**Ionisation energy and band gap for a set of single layers**

Here we look at 8 single layers. For each one, the ionisation energy and band gap were calculated with PBE, using ABINIT. Before these calculations, the crystal structures were relaxed with a different method, PBEsol.

| crystal | ionisation energy (eV) | band gap (eV) |
|---|---|---|
| AgBiCl4 | 6.21 | 1.7 |
| InS | 5.74 | 2.1 |
| LiBr | 7.31 | 5.4 |
| BP | 5.11 | 0.9 |
| CdHgCl4 | 7.60 | 2.8 |
| In2Te3 | 4.79 | 0.7 |
| AlBP2 | 5.25 | 1.7 |
| VS2 | 5.95 | 0.0 |

In most cases, a crystal whose ionisation energy is higher also has a larger band gap. Compare VS2 with BP. Although VS2 has the higher ionisation energy of the two (5.95 eV and 5.11 eV), its band gap of 0.0 eV is smaller than the 0.9 eV of BP. The highest ionisation energy in this table is that of CdHgCl4, 7.60 eV, while the lowest is that of In2Te3, 4.79 eV.